Calculated volume per atom and formation energy of crystals that contain antimony

For 17 crystals that contain antimony, the table shows volume per atom and formation energy. These are results of r2SCAN+D3(BJ) calculations run in GPAW.

| crystal | volume per atom (Å³) | formation energy (eV/atom) |
|---|---|---|
| GeSbTe3 (R-3) | 32.48 | -0.107 |
| TaGe2Sb (P3m1) | 24.29 | 0.360 |
| VGe2Sb (P3m1) | 22.55 | 0.311 |
| GaIn2Sb2As (P3m1) | 30.25 | -0.251 |
| Al3SbAs2 (P3m1) | 24.67 | -0.444 |
| SnSbBr (P3m1) | 32.15 | -0.214 |
| SbAsS2I2 (P2_1/m) | 28.93 | -0.432 |
| AlIn2Sb2As (P3m1) | 30.37 | -0.273 |
| AlSb (rock salt) | 23.04 | 0.033 |
| Ga3SbP2 (I-4m2) | 22.73 | -0.349 |
| Li2TlSb (Heusler) | 21.13 | -0.489 |
| Al3SbAs2 (I-4m2) | 24.64 | -0.452 |
| TaSbC2 (P6_3mc) | 18.30 | 0.563 |
| TaNbSb2C4 (P3m1) | 18.23 | 0.587 |
| KLi2Sb (Heusler) | 22.46 | -0.656 |
| Sb8TeSe3 (P3m1) | 28.69 | -0.085 |
| Al3Sb2As (P3m1) | 26.81 | -0.321 |

The volume per atom ranges from 18.23 Å³ for TaNbSb2C4 to 32.48 Å³ for GeSbTe3. There is no clear relation between the formation energy and the volume per atom in this table. Mean volume per atom: 20.27 Å³ for the 3 crystals that contain tantalum, 26.49 Å³ for the rest.